Calculated band gap on the k-point mesh and maximum atomic spin moment of crystals that contain fluorine

What follows is a table of 11 crystals that contain fluorine together with their band gap on the k-point mesh and maximum atomic spin moment. The values are not measured but calculated, using r2SCAN as implemented in VASP. It should be said that the structures were not relaxed in these calculations but had been relaxed beforehand with PBE+U. A gap below 0.1 eV counts as zero. Of the quantities in the table, only the mean atomic mass is not a calculated result, being given by the formula of each crystal.

```
crystal      structure  mean atomic mass (u)  gap on the k-point mesh (eV)  max. spin moment of an atom (μB)
Ni2Pb2OF6        Fd-3m                 60.16                          1.45                              1.76
VCdAg2F7          Imma                 46.55                          0.83                              1.86
Ba3SrMn4F16         Cm                 42.64                          2.95                              4.62
Ba2Mg2NiF10       C2/m                 38.13                          3.39                              1.76
CsK2MnF6        I4/mmm                 38.00                          0.86                              3.74
Rb2KFe2F7       I4/mmm                 37.89                          1.32                              3.67
Cs2LiMn3F12       R-3m                 36.98                          0.79                              3.74
RbZnCoF6          Imma                 35.97                          0.99                              3.21
Rb2MnCo3F12       R-3m                 35.04                          0.19                              3.30
V2NiO3F3            Pc                 29.51                          0.22                              1.83
Li8NiO5F          P6_3                 14.21                          1.94                              1.90
```

A mean maximum atomic spin moment of 1.81 μB is found for the 4 crystals that contain nickel, and of 3.45 μB for the rest. No clear connection between the maximum atomic spin moment and the band gap on the k-point mesh can be made out in this table.